For 8 films that contain silicon, the density of states near the Fermi level and work function were calculated at the RPBE level using SIESTA. The results are collected in the following table. Before the calculations, each structure was relaxed using LDA.

| crystal | crystal structure | film | DOS within 0.2 eV of the Fermi level (states/eV per atom) | work function (eV) |
|---|---|---|---|---|
| Ni2SiGe(100) | P2_1 | 13.6 Å | 0.38 | 4.319 |
| NiIr2Si6(100) | Immm | 7.8 Å | 0.38 | 4.655 |
| TiTaSi4(010) | P2_1/m | 7.1 Å | 0.40 | 4.101 |
| NiPdSiGe(010) | Pmc2_1 | 11.8 Å | 0.41 | 3.965 |
| Hf2V3Si10(001) | – | 10 Å, Hf at the surface | 0.60 | 2.612 |
| Nb2V3Si10(001) | – | 10 Å, Nb at the surface | 0.63 | 3.396 |
| Ta2V3Si10(001) | – | 10 Å, Ta at the surface | 0.63 | 3.579 |
| VSi2(001) | – | 10 Å, V at the surface | 0.77 | 3.958 |

In general, the larger the work function, the lower the density of states near the Fermi level, although the trend is not strict. The trend does not hold for every pair. VSi2(001) has the larger work function (3.958 eV against 2.612 eV), yet its density of states near the Fermi level is higher than that of Hf2V3Si10(001) (0.77 states/eV per atom against 0.60 states/eV per atom).